### Density and mean nearest-neighbour distance of crystals that contain cerium

The following table gives the density and mean nearest-neighbour distance of 9 crystals that contain cerium. The values are results of MACE-MPA-0 calculations carried out in MACE. The mean atomic mass is not a calculated result. It follows directly from the chemical formula.

```
crystal	structure	density (g/cm³)	mean atomic mass (u)	mean nearest-neighbour distance (Å)
CeNiSi2	Cmcm	6.173	63.7	2.506
CeSnO4	P4/mmm	7.098	53.8	2.279
Ce2O3	P-3m1	7.151	65.6	2.378
CeRuPO	P4/nmm	7.439	72.0	2.337
CeRu2Si2	I4/mmm	7.679	79.7	2.559
CeIrSi3	I4mm	7.842	83.3	2.516
Ce2BiO2	I4/mmm	8.152	104.2	2.576
Ce2CdPt2Pb	Cm	11.076	165.0	2.852
CeIr3B2	P6/mmm	14.945	123.1	2.360
```

The highest density belongs to CeIr3B2 (14.945 g/cm³) and the lowest to CeNiSi2 (6.173 g/cm³). On the whole, the mean atomic mass is higher where the density is higher. A departure from this is found for CeSnO4 and CeNiSi2. Although the density of CeSnO4 is higher (7.098 g/cm³ versus 6.173 g/cm³), its mean atomic mass is lower (53.8 u versus 63.7 u). CeNiSi2 has heavier atoms than CeSnO4, yet it is less dense. The reason is that each atom occupies more space, 17.146 Å³ as opposed to 12.587 Å³.